We begin with a table of 11 crystals of space group P-43m that contain arsenic and their density, mean nearest-neighbour distance and band gap. The values come from calculations with revTPSS, carried out in VASP. We should keep in mind that the mean atomic mass is taken from the formula. It is not a calculated result.

| crystal | mean atomic mass (u) | density (g/cm³) | mean nearest-neighbour distance (Å) | band gap (eV) |
|---|---|---|---|---|
| AlB3As4 | 44.9 | 4.660 | 2.1618 | 0.8 |
| Al3BAs4 | 48.9 | 3.967 | 2.2679 | 0.6 |
| Cu3AsS4 | 49.2 | 4.697 | 2.3685 | 0.0 |
| Ga3AlAs4 | 67.0 | 4.870 | 2.4563 | 1.0 |
| Nb4Fe4SbAs3 | 78.5 | 8.333 | 2.4663 | 0.5 |
| Ga3InAs4 | 78.0 | 5.344 | 2.4908 | 0.2 |
| Al4SbAs3 | 56.8 | 3.847 | 2.5017 | 0.8 |
| Nb4Fe4Sb3As | 86.3 | 8.597 | 2.5183 | 0.5 |
| In4As3P | 89.4 | 5.311 | 2.6076 | 0.0 |
| Sn3As4 | 93.7 | 5.654 | 2.6553 | 0.6 |
| In4SbAs3 | 100.7 | 5.535 | 2.6841 | 0.0 |

Crystals with a higher mean atomic mass tend to have a larger mean nearest-neighbour distance as well. We should not read too much into this tendency. For Nb4Fe4SbAs3 the mean atomic mass is 78.5 u and for Al4SbAs3 it is 56.8 u, so Nb4Fe4SbAs3 has the higher mean atomic mass. Its mean nearest-neighbour distance, however, is smaller, at 2.4663 Å against 2.5017 Å. The mean nearest-neighbour distance ranges from 2.1618 Å for AlB3As4 to 2.6841 Å for In4SbAs3.